**Crystals that contain iron compared by volume per atom and transverse speed of sound**

The table lists volume per atom and transverse speed of sound for 15 crystals that contain iron, all calculated at the PET-OMat-S level with UPET 0.3.1.

```
crystal         structure  volume per atom (Å³)  transverse speed of sound (km/s)
Mn2FeCo              Pmm2                  10.4                               3.8
FeCoSiGe             P2_1                  11.7                               3.5
MnFeCoNi5            Pmm2                  11.1                               3.2
FeCo2Ni3             C2/m                  11.0                               3.2
Mn2Fe2Co10NiPd     I4/mmm                  11.4                               3.0
MnFeNi2            I4/mmm                  11.3                               2.9
FeRuTe2Se2           P2/m                  20.1                               2.8
FeCoNi             Pmc2_1                  11.1                               2.7
Fe3Co3Ni2            P2/c                  11.2                               2.7
Fe2PtRu            P4/mmm                  13.2                               2.7
Fe2CoCu            I4/mmm                  11.5                               2.6
MnFe2Ni5Pt4          Pmmm                  12.9                               2.6
FePtSi2              P2_1                  12.7                               2.4
ThGd2Fe9              R3m                  15.4                               1.9
BaFeAgAs2           I-4m2                  23.3                               1.8
```

The transverse speed of sound mostly runs against the volume per atom here, with some exceptions. Not every pair fits. FeCoSiGe has 11.7 Å³ for the volume per atom and FeCoNi has 11.1 Å³, but the transverse speed of sound of FeCoSiGe (3.5 km/s) is higher than that of FeCoNi (2.7 km/s). Averaged over the 8 crystals that contain cobalt, the volume per atom is 11.2 Å³, against 15.6 Å³ for the rest.